# Table of effective hole mass, formation energy, minimum direct gap and mean nearest-neighbour distance for crystals that contain thallium

For this report I calculated the effective hole mass, formation energy, minimum direct gap and mean nearest-neighbour distance of 12 crystals that contain thallium with r2SCAN, using VASP, and the results are collected in the table.

```json
[
  {"crystal": "AlTlCdTe4", "structure": "I-4", "hole mass (mₑ)": 0.2, "formation energy (eV/atom)": -0.4261, "minimum direct gap (eV)": 0.891, "mean nearest-neighbour distance (Å)": 2.7048},
  {"crystal": "TlAgSe", "structure": "Pnma", "hole mass (mₑ)": 0.6, "formation energy (eV/atom)": -0.3122, "minimum direct gap (eV)": 0.908, "mean nearest-neighbour distance (Å)": 2.8628},
  {"crystal": "TlAu3S2", "structure": "C2/m", "hole mass (mₑ)": 0.7, "formation energy (eV/atom)": -0.1172, "minimum direct gap (eV)": 0.924, "mean nearest-neighbour distance (Å)": 2.4508},
  {"crystal": "Tl3AsSe3", "structure": "R3m", "hole mass (mₑ)": 0.4, "formation energy (eV/atom)": -0.3846, "minimum direct gap (eV)": 1.001, "mean nearest-neighbour distance (Å)": 2.7327},
  {"crystal": "Tl2CO3", "structure": "P6_3/mcm", "hole mass (mₑ)": 0.4, "formation energy (eV/atom)": -1.1785, "minimum direct gap (eV)": 1.400, "mean nearest-neighbour distance (Å)": 1.8239},
  {"crystal": "ScTlSe2", "structure": "I4/mcm", "hole mass (mₑ)": 0.7, "formation energy (eV/atom)": -1.2824, "minimum direct gap (eV)": 1.643, "mean nearest-neighbour distance (Å)": 2.8156},
  {"crystal": "CsRbTl2Cl6", "structure": "F-43m", "hole mass (mₑ)": 0.6, "formation energy (eV/atom)": -1.5159, "minimum direct gap (eV)": 1.768, "mean nearest-neighbour distance (Å)": 2.9070},
  {"crystal": "CsTlCl3", "structure": "Fm-3m", "hole mass (mₑ)": 0.6, "formation energy (eV/atom)": -1.5497, "minimum direct gap (eV)": 1.818, "mean nearest-neighbour distance (Å)": 2.9124},
  {"crystal": "ScTlS2", "structure": "P6_3/mmc", "hole mass (mₑ)": 0.3, "formation energy (eV/atom)": -1.6036, "minimum direct gap (eV)": 2.004, "mean nearest-neighbour distance (Å)": 2.7525},
  {"crystal": "Tl3AsO3", "structure": "R3m", "hole mass (mₑ)": 1.0, "formation energy (eV/atom)": -0.9547, "minimum direct gap (eV)": 2.236, "mean nearest-neighbour distance (Å)": 2.1309},
  {"crystal": "TlCdI3", "structure": "Cmcm", "hole mass (mₑ)": 0.9, "formation energy (eV/atom)": -0.8671, "minimum direct gap (eV)": 2.582, "mean nearest-neighbour distance (Å)": 3.1011},
  {"crystal": "KTlCl2", "structure": "P-3m1", "hole mass (mₑ)": 1.3, "formation energy (eV/atom)": -1.6682, "minimum direct gap (eV)": 4.183, "mean nearest-neighbour distance (Å)": 3.1628}
]
```

Crystals with a larger minimum direct gap mostly have a lower formation energy, though this is a tendency and not a strict rule. For TlCdI3 and CsRbTl2Cl6, the relation is reversed. The minimum direct gap of TlCdI3 is larger (2.582 eV against 1.768 eV), but its formation energy is higher (−0.8671 eV/atom against −1.5159 eV/atom). Of all the crystals in the table, TlAu3S2 has the highest formation energy (−0.1172 eV/atom) and KTlCl2 the lowest (−1.6682 eV/atom). For the 3 crystals that contain chlorine, I got a mean formation energy of −1.5779 eV/atom, compared with −0.7918 eV/atom for all other crystals in the table.